For 18 crystals that contain phosphorus we computed the formation energy, mean nearest-neighbour distance and band gap with r2SCAN in VASP, and the results are collected in the table. The mean atomic mass is not a calculated result. It follows directly from the formula.

| crystal | structure | formation energy (eV/atom) | mean atomic mass (u) | mean nearest-neighbour distance (Å) | band gap (eV) |
|---|---|---|---|---|---|
| Al3InP2O10 | P1 | -2.734 | 26.1 | 1.6665 | 4.184 |
| CuPF4 | R-3m | -1.405 | 28.4 | 1.8723 | 0.743 |
| B5As2P3 | C2 | -0.334 | 29.7 | 1.9813 | 1.386 |
| CuPSe | Pnma | -0.189 | 57.8 | 2.2245 | 0.000 |
| CuAgP2Se2 | Pmc2_1 | -0.115 | 65.2 | 2.2662 | 0.000 |
| Al5InP6 | P31m | -0.678 | 36.3 | 2.3797 | 2.195 |
| TaP | wurtzite | -0.147 | 106.0 | 2.4046 | 0.000 |
| Al8As5P3 | P2 | -0.672 | 42.7 | 2.4048 | 1.741 |
| Al5In3P8 | P3m1 | -0.570 | 45.4 | 2.4072 | 1.555 |
| Al2InAsP2 | Cm | -0.591 | 50.9 | 2.4080 | 1.836 |
| Ga6Cu2AsP3Te4 | Fmm2 | -0.391 | 76.5 | 2.4528 | 0.534 |
| MgZn2As2P4 | P-42m | 0.011 | 47.6 | 2.4717 | 0.000 |
| TaNb5P6 | Cm | -1.087 | 69.3 | 2.5355 | 0.000 |
| CdPbP2 | P-4m2 | 0.028 | 95.4 | 2.5825 | 0.000 |
| Au3PTe4 | I-42m | 0.059 | 141.5 | 2.6353 | 0.000 |
| Mg3Sb2As2P2 | Cmm2 | -0.181 | 58.7 | 2.6509 | 0.000 |
| Ag2P | P6/mmm | 0.455 | 82.2 | 2.7258 | 0.000 |
| Ba4Bi2PN | Amm2 | -0.801 | 126.5 | 3.0042 | 0.000 |

The mean nearest-neighbour distance and the mean atomic mass tend to rise together in this table. A crystal with a larger mean nearest-neighbour distance will most often have a higher mean atomic mass. A few may break the pattern. Here is a case that breaks the rule. Mg3Sb2As2P2 has a mean nearest-neighbour distance of 2.6509 Å, TaP one of 2.4046 Å. So the mean nearest-neighbour distance is larger for Mg3Sb2As2P2. Its mean atomic mass is 58.7 u, though, and that is lower than 106.0 u for TaP. A further case is Al8As5P3 versus CuPSe. Al8As5P3 has the larger mean nearest-neighbour distance, 2.4048 Å compared with 2.2245 Å. Even so, its mean atomic mass is lower. It comes to 42.7 u, while CuPSe has 57.8 u. For Ba4Bi2PN the mean nearest-neighbour distance is 3.0042 Å. No crystal in the table goes above that. For Al3InP2O10 it is 1.6665 Å, and none goes below.